Set: 16 crystals that contain tantalum. Quantities: Debye temperature, volume per atom, Young's modulus and Poisson's ratio. Source: EAM calculations in LAMMPS 22 Jul 2025.

```
crystal  structure  elastic Debye temperature (K)  volume per atom (Å³)  Young's modulus (GPa)  Poisson's ratio
ZrTa          R-3m                          185.3                20.605                     70            0.395
Ta4NiPt       I422                          234.9                16.646                    142            0.362
TiTaMo2       Imm2                          369.4                16.577                    221            0.308
TaNi3       I4/mmm                          385.1                11.854                    230            0.325
Ta3Mo5       Im-3m                          360.2                16.392                    257            0.318
TiTaMo4       Cmmm                          404.0                16.174                    258            0.306
TaMo2       P4/mmm                          368.7                16.311                    262            0.314
Ta2Mo5      I4/mmm                          381.6                16.188                    272            0.313
Ta2W2Mo         Cm                          334.7                16.576                    284            0.309
TaW3      P4_2/mmc                          321.9                17.065                    288            0.300
Ta3W4           R3                          322.4                16.651                    292            0.309
TaMo7         C2/m                          429.0                15.855                    305            0.303
TaW2Mo2       C2/m                          373.7                16.171                    319            0.300
TaW3         Fm-3m                          346.3                16.272                    338            0.298
TaW6Mo        P2/m                          368.3                16.082                    360            0.291
TaW12Mo        P-1                          373.2                15.978                    380            0.285
```

A higher Poisson's ratio usually goes with a lower Young's modulus in this table. The trend fails for TaMo2 against TiTaMo2. Poisson's ratio: 0.314 and 0.308. Young's modulus: 262 GPa and 221 GPa. The Young's modulus of TaMo2 is higher despite the higher Poisson's ratio. Top of the range in Young's modulus: TaW12Mo, 380 GPa. Bottom: ZrTa, 70 GPa. The 7 crystals that contain tungsten have a mean Young's modulus of 323 GPa. The rest average 224 GPa.